Change in volume per atom and distance to the site's neighbours for a set of gold-doped crystals

I ran PET-OMat-S calculations in UPET 0.3.1 for 15 gold-doped crystals, and the table below gives the change in volume per atom and distance to the site's neighbours that came out of them.

<table>
<tr><th>crystal</th><th>crystal structure</th><th>defect</th><th>change in volume (%)</th><th>mean distance to neighbours (Å)</th></tr>
<tr><td>Zr2Rh</td><td>I4/mcm</td><td>Au-doped, cell of 24 atoms</td><td>0.25</td><td>2.86</td></tr>
<tr><td>GaN</td><td>zinc blende</td><td>Au-doped, cell of 32 atoms</td><td>2.23</td><td>2.20</td></tr>
<tr><td>BiFeO3</td><td>R3c</td><td>Au-doped, cell of 40 atoms</td><td>1.74</td><td>2.19</td></tr>
<tr><td>CoPtO2</td><td>R-3m</td><td>Au-doped, cell of 28 atoms</td><td>4.93</td><td>2.11</td></tr>
<tr><td>Pt2Ge</td><td>P-62m</td><td>Au-doped, cell of 27 atoms</td><td>0.35</td><td>2.90</td></tr>
<tr><td>Fe2Co2Ni3Pt</td><td>P4mm</td><td>Au-doped, cell of 32 atoms</td><td>2.08</td><td>2.63</td></tr>
<tr><td>ZnBeSe2</td><td>I-42d</td><td>Au-doped, cell of 32 atoms</td><td>0.84</td><td>2.58</td></tr>
<tr><td>Fe2Co3Ni3</td><td>Pmmm</td><td>Au-doped, cell of 32 atoms</td><td>2.24</td><td>2.59</td></tr>
<tr><td>Zn2SiO4</td><td>I-42d</td><td>Au-doped, cell of 28 atoms</td><td>2.41</td><td>2.26</td></tr>
<tr><td>TiPtGe</td><td>half-Heusler</td><td>Au-doped, cell of 24 atoms</td><td>0.60</td><td>2.64</td></tr>
<tr><td>ZnAlGaO4</td><td>Imma</td><td>Au-doped, cell of 28 atoms</td><td>3.31</td><td>2.16</td></tr>
<tr><td>PdIrGe</td><td>P4/nmm</td><td>Au-doped, cell of 24 atoms</td><td>1.00</td><td>2.42</td></tr>
<tr><td>PtIrMo6</td><td>Pm-3</td><td>Au-doped, cell of 32 atoms</td><td>0.55</td><td>2.83</td></tr>
<tr><td>HgCdTe2</td><td>P-4m2</td><td>Au-doped, cell of 32 atoms</td><td>-1.12</td><td>2.76</td></tr>
<tr><td>RuB2</td><td>Pmmn</td><td>Au-doped, cell of 24 atoms</td><td>2.79</td><td>2.31</td></tr>
</table>

Au-doped Pt2Ge comes out with the largest distance to the site's neighbours in the table (2.90 Å), and Au-doped CoPtO2 with the smallest distance to the site's neighbours (2.11 Å). The change in volume per atom tends to move opposite to the distance to the site's neighbours, in the sense that crystals whose distance to the site's neighbours is larger mostly have a smaller change in volume per atom. An example that does not follow the pattern is Au-doped Fe2Co3Ni3, whose distance to the site's neighbours of 2.59 Å exceeds the 2.19 Å of Au-doped BiFeO3, while the change in volume per atom of Au-doped Fe2Co3Ni3 (2.24 %) is larger than that of Au-doped BiFeO3 (1.74 %). Au-doped Pt2Ge is likewise out of line when set next to Au-doped HgCdTe2. It has the larger distance to the site's neighbours of the two (2.90 Å, against 2.76 Å for Au-doped HgCdTe2), while its change in volume per atom of 0.35 % is larger than the -1.12 % found for Au-doped HgCdTe2. If you separate out the 4 crystals that contain oxygen, their mean distance to the site's neighbours is 2.18 Å, against 2.61 Å for the remaining ones.